This table collects calculated effective hole mass and effective electron mass for 6 crystals of space group Cc. The method throughout is PBEsol, and the program is SIESTA.

```
crystal  hole mass (mₑ)  electron mass (mₑ)
PtGeO3             1.79               0.844
YAlGaN3            1.22               0.608
ScAlAsP            1.15               2.096
Ga2S3              0.71               0.239
In2S3              0.64               0.202
AlTlAsP            0.11               0.047
```

Of the crystals listed, PtGeO3 has the largest effective hole mass, at 1.79 mₑ, and AlTlAsP has the smallest effective hole mass, at 0.11 mₑ. The effective hole mass and the effective electron mass tend to go together here. Where the effective hole mass is larger, the effective electron mass is mostly larger as well. One exception is PtGeO3. Its effective hole mass is larger than that of ScAlAsP (1.79 mₑ against 1.15 mₑ), yet its effective electron mass is smaller (0.844 mₑ against 2.096 mₑ).